Table of density and lattice parameter a for crystals with the rock-salt structure

For 6 crystals with the rock-salt structure, the table gives the density and lattice parameter a as calculated with RPBE+D3(BJ) in VASP. The mean atomic mass is not a calculated result. It follows from the formula.

```
crystal  mean atomic mass (u)  density (g/cm³)  a (Å)
WGe                       128             14.6   4.89
WC                         98             17.1   4.24
TaN                        97             16.7   4.26
MnO                        35              5.3   4.45
TiC                        30              5.6   4.14
MgO                        20              4.0   4.07
```

Crystals with a larger lattice parameter a mostly have a higher mean atomic mass as well. An exception: MnO, with a larger lattice parameter a than WC (4.45 Å against 4.24 Å), has a mean atomic mass of 35 u, which is lower than the 98 u of WC. The largest lattice parameter a belongs to WGe (4.89 Å), the smallest lattice parameter a to MgO (4.07 Å).